Listed below are 8 crystals of the WC type that contain molybdenum with their volume per atom and lattice parameter c, calculated in UPET at the PET-OMat-S level.

| crystal | volume per atom (Å³) | c (Å) |
|---|---|---|
| PtMo | 15.5 | 4.4986 |
| RhMo | 14.8 | 4.4321 |
| RuMo | 14.7 | 4.4368 |
| MoP | 14.5 | 3.2005 |
| NiMo | 13.4 | 4.2571 |
| CoMo | 13.2 | 4.1750 |
| MoC | 10.4 | 2.8247 |
| MoN | 10.2 | 2.8644 |

The lattice parameter c and the volume per atom tend to rise together: where the lattice parameter c is larger, the volume per atom is mostly larger as well. Compared with RhMo, RuMo has a larger lattice parameter c (4.4368 Å against 4.4321 Å) but a volume per atom that is smaller (14.7 Å³ against 14.8 Å³). This pair runs against the tendency. PtMo shows the largest volume per atom in the table, 15.5 Å³. The smallest volume per atom, 10.2 Å³, belongs to MoN.